### Computed density, phonon-limited resistivity at 300 K, mean nearest-neighbour distance and density of states near the Fermi level of selected crystals of two elements

The calculations used r2SCAN as implemented in the unnamed code. They were carried out for 17 crystals of two elements. The table gives the resulting density, phonon-limited resistivity at 300 K, mean nearest-neighbour distance and density of states near the Fermi level.

| crystal | density (g/cm³) | resistivity from phonons at 300 K (μΩ cm) | mean nearest-neighbour distance (Å) | DOS within 0.2 eV of the Fermi level (states/eV per atom) |
|---|---|---|---|---|
| TiP (NiAs type) | 4.1 | 27.3 | 2.51 | 0.69 |
| TaP (NiAs type) | 11.2 | 33.9 | 2.53 | 0.36 |
| TaNi3 (I4/mmm) | 12.3 | 9.6 | 2.54 | 0.36 |
| AlMo3 (Pm-3n) | 8.6 | 21.6 | 2.55 | 0.43 |
| AlCu3 (I4/mmm) | 7.5 | 4.5 | 2.56 | 0.30 |
| Cu3Pd (Cu3Au type) | 10.0 | 2.7 | 2.60 | 0.36 |
| CoW (P4/mmm) | 15.7 | 7.0 | 2.62 | 0.51 |
| Cu3Ag (I4/mmm) | 9.6 | 2.1 | 2.64 | 0.28 |
| Cu3Au (I4/mmm) | 12.3 | 2.6 | 2.64 | 0.28 |
| VW (Fd-3m) | 13.4 | 8.9 | 2.67 | 0.91 |
| Rh5Mo (P-62m) | 12.1 | 17.0 | 2.68 | 1.09 |
| AgRu3 (I4/mmm) | 12.0 | 30.1 | 2.68 | 1.25 |
| Pt2Sn (I4/mmm) | 14.6 | 4.6 | 2.71 | 0.33 |
| TiW3 (P4/mmm) | 15.7 | 7.3 | 2.73 | 0.68 |
| Pt3Rh (Cmmm) | 19.2 | 12.1 | 2.76 | 1.78 |
| PdPt3 (Cmmm) | 18.9 | 11.2 | 2.77 | 1.77 |
| In2Au (antifluorite) | 10.0 | 7.9 | 2.84 | 0.33 |

TaP has the highest phonon-limited resistivity at 300 K of the table, 33.9 μΩ cm. Cu3Ag has the lowest, 2.1 μΩ cm. In most pairs of crystals, the one with the higher density of states near the Fermi level also has the higher phonon-limited resistivity at 300 K. VW and TaP go against this tendency. VW has the higher density of states near the Fermi level, 0.91 states/eV per atom against 0.36 states/eV per atom. Yet its phonon-limited resistivity at 300 K is lower, 8.9 μΩ cm against 33.9 μΩ cm.